# Crystals of space group P6_3/mmc: volumes per atom

Listed below are 13 crystals of space group P6_3/mmc with their volumes per atom. The values were calculated in SIESTA at the LDA level. The mean atomic mass in the table was not a result of the calculations but followed from the formula.

```
crystal  volume per atom (Å³)  mean atomic mass (u)
SrIrAs                   22.1                118.25
In                       24.7                114.82
AgPbB                    18.4                108.63
NiIrGe                   12.9                107.85
NiRuGe                   12.5                 77.46
Cu3Sn                    13.5                 77.34
ZnSe2                    20.2                 74.44
Ti2Sn                    17.3                 71.48
Ti3In                    17.0                 64.61
SiSe2                    19.8                 62.01
TiGe                     20.5                 60.25
Ti3Ga                    15.3                 53.33
CaCN2                    13.8                 20.03
```

The mean atomic mass and the volume per atom appeared unrelated across the table. No crystal in the table had a volume per atom above that of In, which was 24.7 Å³, or below that of NiRuGe, which was 12.5 Å³. The mean atomic mass of AgPbB, 108.63 u, was close to that of NiIrGe, 107.85 u. Their volumes per atom differed clearly, however: 18.4 Å³ against 12.9 Å³.